Calculated band gap and Young's modulus of crystals of space group I4mm

For 18 crystals of space group I4mm we calculated the band gap and Young's modulus with PBEsol in Quantum ESPRESSO. The values are set out in the following table.

| crystal | band gap (eV) | Young's modulus (GPa) |
|---|---|---|
| K4Li4Te3S | 2.480 | 32.7 |
| K4Li4TeS3 | 2.822 | 40.4 |
| Ca4SbAsO | 1.041 | 91.0 |
| AlInO2 | 2.301 | 100.4 |
| ZrHfN2O | 1.680 | 112.9 |
| HfTiN2O | 0.967 | 120.3 |
| LaAlPbO4 | 2.347 | 160.8 |
| BaSrTiO4 | 1.915 | 163.2 |
| BaLaAlO4 | 2.692 | 183.9 |
| CaLaAlO4 | 3.017 | 229.6 |
| YScInN3 | 0.574 | 272.9 |
| VSiGe | 0.000 | 303.9 |
| WSiGe | 0.000 | 398.9 |
| Hf2NbCN2 | 0.000 | 445.1 |
| ZrHf2C2N | 0.000 | 475.6 |
| Hf2NbC2N | 0.000 | 482.6 |
| HfTaNbC3 | 0.000 | 525.8 |
| TiTaNbC3 | 0.000 | 535.6 |

Crystals whose Young's modulus is higher mostly show a smaller band gap. CaLaAlO4 and Ca4SbAsO are an exception: the Young's modulus of CaLaAlO4 is higher (229.6 GPa against 91.0 GPa), but its band gap of 3.017 eV is larger than that of Ca4SbAsO (1.041 eV). For Young's modulus, the extremes are TiTaNbC3 at 535.6 GPa and K4Li4Te3S at 32.7 GPa, the former being the highest and the latter the lowest in the table. Splitting the table, the 5 crystals that contain carbon give a mean Young's modulus of 492.9 GPa and the others 170.1 GPa.